# Fermi velocity and lattice parameter a for crystals of the CdI2 type

This table holds calculated Fermi velocity and lattice parameter a for 13 crystals of the CdI2 type. The method is PBE, and the program is SIESTA.

| crystal | mean Fermi velocity (×10⁵ m/s) | a (Å) |
|---|---|---|
| TaMo2 | 7.1 | 4.5187 |
| PtBi2 | 8.4 | 4.1201 |
| IrTe2 | 4.9 | 3.9831 |
| Ag2O | 3.3 | 3.2046 |
| Nb2N | 6.0 | 3.1423 |
| Ta2N | 6.4 | 3.0992 |
| V2N | 3.9 | 2.8861 |
| Mo2N | 4.3 | 2.8722 |
| ZnAl2 | 13.2 | 2.8529 |
| Al2Si | 13.2 | 2.8416 |
| Pd2Pt | 2.9 | 2.7841 |
| RhRu2 | 5.2 | 2.7012 |
| CoCu2 | 4.0 | 2.5146 |

Of all entries, TaMo2 has the largest lattice parameter a (4.5187 Å) and CoCu2 the smallest (2.5146 Å). The lattice parameter a does not follow the Fermi velocity in any clear way. Lattice parameter a shows no steady trend down the group: V2N 2.8861 Å, Nb2N 3.1423 Å, Ta2N 3.0992 Å.